The following table covers 10 aluminium-doped crystals. It shows their calculated change in volume per atom, substitution energy and distance to the site's neighbours, obtained with r2SCAN in the unnamed plane-wave code.

```
crystal      crystal structure                      defect  change in volume (%)  substitution energy (eV)  mean distance to neighbours (Å)
TiIrO4                    Cmmm  Al-doped, cell of 24 atoms                -2.277                    -5.987                            1.914
CoPtO2                    R-3m  Al-doped, cell of 28 atoms                -0.556                    -2.852                            1.917
Ge3SnC4                     Pm  Al-doped, cell of 32 atoms                 0.156                    -0.930                            2.010
GaInAsN             I2_12_12_1  Al-doped, cell of 32 atoms                -1.844                    -1.134                            2.210
Ga2S3                       Cc  Al-doped, cell of 40 atoms                -0.015                    -1.063                            2.270
Si7Ge2C                     Cm  Al-doped, cell of 40 atoms                 0.281                     0.815                            2.399
Ga2In2Sb3As                 Cm  Al-doped, cell of 32 atoms                 0.001                    -0.074                            2.663
W4Si5Ge3                  Amm2  Al-doped, cell of 24 atoms                -0.123                    -0.792                            2.673
InS                       Pnnm  Al-doped, cell of 32 atoms                -8.581                     4.120                            2.709
Nb                         bcc  Al-doped, cell of 32 atoms                -0.590                    -0.860                            2.860
```

For the substitution energy, the two ends of the range are Al-doped InS and Al-doped TiIrO4. Al-doped InS sits at the top with 4.120 eV, and Al-doped TiIrO4 sits at the bottom with -5.987 eV. On the whole, a larger distance to the site's neighbours goes with a higher substitution energy in this table. A few crystals may not follow this. The tendency does not hold everywhere. Take Al-doped Nb and Al-doped Si7Ge2C. The distance to the site's neighbours of Al-doped Nb is 2.860 Å and that of Al-doped Si7Ge2C is 2.399 Å, so Al-doped Nb has the larger distance to the site's neighbours. Even so, the substitution energy of Al-doped Nb is lower than that of Al-doped Si7Ge2C, -0.860 eV compared with 0.815 eV. For the substitution energy, a mean of 0.971 eV holds for the 3 crystals that contain indium, and a mean of -1.667 eV for the others. Al-doped W4Si5Ge3 and Al-doped InS have nearly the same distance to the site's neighbours, 2.673 Å and 2.709 Å. Their values of substitution energy, however, differ clearly: -0.792 eV against 4.120 eV.

These defect energies are for neutral defects. The atoms that are added or removed are exchanged with the pure elements.